The data set covers 7 point defects in crystals that contain aluminium. For each crystal it gives outward shift of the neighbours, defect formation energy and maximum shift of a host atom, calculated with MACE-MPA-0 using MACE.

```json
[
  {"crystal": "AlGaSbAs", "crystal structure": "P3m1", "defect": "Ga-on-Al antisite, cell of 36 atoms", "mean outward shift of neighbours (Å)": 0.02, "defect formation energy (eV)": 0.2, "max. shift of a host atom (Å)": 0.0},
  {"crystal": "Al5Cu", "crystal structure": "P-3m1", "defect": "Cu-on-Al antisite (site 3 of 3), cell of 24 atoms", "mean outward shift of neighbours (Å)": -0.02, "defect formation energy (eV)": -0.1, "max. shift of a host atom (Å)": 0.1},
  {"crystal": "Al3In4As2P5", "crystal structure": "R3m", "defect": "P-on-As antisite (next to 1 Al and 3 In), cell of 42 atoms", "mean outward shift of neighbours (Å)": -0.08, "defect formation energy (eV)": -0.3, "max. shift of a host atom (Å)": 0.1},
  {"crystal": "AlGa3As2P2", "crystal structure": "P3m1", "defect": "P-on-Ga antisite (next to 4 As), cell of 32 atoms", "mean outward shift of neighbours (Å)": -0.05, "defect formation energy (eV)": 1.6, "max. shift of a host atom (Å)": 0.1},
  {"crystal": "Al2O3", "crystal structure": "R3m", "defect": "Al vacancy (5-fold site), cell of 34 atoms", "mean outward shift of neighbours (Å)": 0.06, "defect formation energy (eV)": 3.3, "max. shift of a host atom (Å)": 0.2},
  {"crystal": "GaAlSb2", "crystal structure": "R3m", "defect": "Sb vacancy (next to 3 Al and 1 Ga), cell of 27 atoms", "mean outward shift of neighbours (Å)": -0.63, "defect formation energy (eV)": 2.9, "max. shift of a host atom (Å)": 0.7},
  {"crystal": "AlIn2P3", "crystal structure": "P3m1", "defect": "P vacancy (next to 3 Al and 1 In), cell of 23 atoms", "mean outward shift of neighbours (Å)": -0.20, "defect formation energy (eV)": 2.9, "max. shift of a host atom (Å)": 0.9}
]
```

Where the maximum shift of a host atom is larger, the defect formation energy is usually higher too. Compare the P-on-As antisite in Al3In4As2P5 with the Ga-on-Al antisite in AlGaSbAs. The maximum shift of a host atom of the P-on-As antisite in Al3In4As2P5, 0.1 Å, is larger than the 0.0 Å of the Ga-on-Al antisite in AlGaSbAs. The defect formation energy of the P-on-As antisite in Al3In4As2P5, −0.3 eV, is lower than the 0.2 eV of the Ga-on-Al antisite in AlGaSbAs. This goes against the tendency. The maximum shift of a host atom ranges from 0.0 Å for the Ga-on-Al antisite in AlGaSbAs to 0.9 Å for the P vacancy in AlIn2P3. For the 3 crystals that contain arsenic, the maximum shift of a host atom averages 0.1 Å. For all others it averages 0.5 Å. The defects carry no charge. Atoms added or removed are taken from or given to the pure elements.